Crystals that contain sulfur and their calculated minimum direct gaps

The table below lists the minimum direct gaps of 7 crystals that contain sulfur, calculated with PBE+SOC in SIESTA 5.4.2. The crystal structures had previously been relaxed with PBEsol. The mean atomic mass listed in the table follows from the composition and requires no calculation.

```
crystal            minimum direct gap (eV)  mean atomic mass (u)
Bi2SO2 (I4/mmm)                       1.39                 96.40
Sn4Se3S (P4/mmm)                      0.17                 92.98
In4SeS3 (Pm)                          1.47                 79.30
Ba3Zr2S7 (I4/mmm)                     0.63                 68.24
Ga4SeS3 (Pm)                          2.09                 56.76
Mg6TeSe2S3 (Cm)                       2.09                 43.96
Al4SeS3 (Pm)                          1.94                 35.38
```

The minimum direct gap tends to be smaller where the mean atomic mass is higher, although the trend is not strict. An exception is Ga4SeS3: its mean atomic mass (56.76 u) is higher than that of Al4SeS3 (35.38 u), yet its minimum direct gap (2.09 eV) is larger than that of Al4SeS3 (1.94 eV). Replacing one element by the next member of its group does not shift the minimum direct gap in a single direction: Al4SeS3 1.94 eV, Ga4SeS3 2.09 eV, In4SeS3 1.47 eV.